I ran PBEsol calculations in the unnamed plane-wave code on 6 crystals of space group P-62m that contain germanium to get their electron mean free path at 300 K, electron–phonon coupling constant, c-axis phonon-limited resistivity at 300 K and lattice parameter c. The table gives the results.

| crystal | electron mean free path at 300 K (nm) | electron–phonon coupling λ | c-axis phonon-limited resistivity at 300 K (μΩ cm) | c (Å) |
|---|---|---|---|---|
| ZrTiGe | 6.72 | 0.19 | 17.51 | 3.69 |
| Ti2Ge | 7.18 | 0.17 | 15.31 | 3.47 |
| Ti6Si2Ge | 5.96 | 0.28 | 17.90 | 3.42 |
| Mo6Si2Ge | 2.30 | 0.85 | 54.17 | 3.13 |
| Ni2Ge | 12.11 | 0.21 | 11.11 | 2.83 |
| Cu2Ge | 9.05 | 0.44 | 13.41 | 2.74 |

As a rule, a larger electron–phonon coupling constant goes with a smaller lattice parameter c in this table. ZrTiGe does not fit this: its electron–phonon coupling constant is larger than that of Ti2Ge (0.19 against 0.17), yet its lattice parameter c is larger (3.69 Å against 3.47 Å). ZrTiGe has the largest lattice parameter c in the table, 3.69 Å, and Cu2Ge the smallest, 2.74 Å.